## Crystals of three elements: calculated band gaps

This table collects LDA results for the band gaps of 10 crystals of three elements. I performed the calculations with VASP. The geometries come from an earlier relaxation with HSE06, not from the method used for the properties. The mean atomic mass in the table is not a result of the calculations but follows directly from each formula.

| crystal | structure | band gap (eV) | mean atomic mass (u) |
|---|---|---|---|
| SiGeO4 | F-43m | 4.30 | 27.45 |
| HfGeO4 | I4_1/a | 4.24 | 52.52 |
| YVO4 | I4_1/amd | 2.90 | 33.97 |
| BaSrO4 | Cmmm | 2.27 | 48.16 |
| SrNb6O16 | Amm2 | 1.71 | 39.18 |
| ZnSnO3 | R-3 | 1.57 | 46.42 |
| SrBi2O6 | P-31m | 1.38 | 66.84 |
| CuBSe2 | I-42d | 1.37 | 58.07 |
| CdGeN2 | Pna2_1 | 1.15 | 53.26 |
| Zn2HgTe3 | P1 | 0.00 | 119.02 |

In general, the mean atomic mass is lower where the band gap is larger, although the trend is not strict. An exception: HfGeO4 has a larger band gap than SrNb6O16 (4.24 eV against 1.71 eV), yet its mean atomic mass of 52.52 u is higher than the 39.18 u of SrNb6O16. SrBi2O6 is a further exception: its band gap is larger than that of CdGeN2 (1.38 eV against 1.15 eV), yet its mean atomic mass is higher than that of CdGeN2 (66.84 u against 53.26 u). The 7 crystals that contain oxygen have a mean band gap of 2.62 eV, against 0.84 eV for the rest. Of all entries, SiGeO4 has the largest band gap (4.30 eV) and Zn2HgTe3 the smallest (0.00 eV).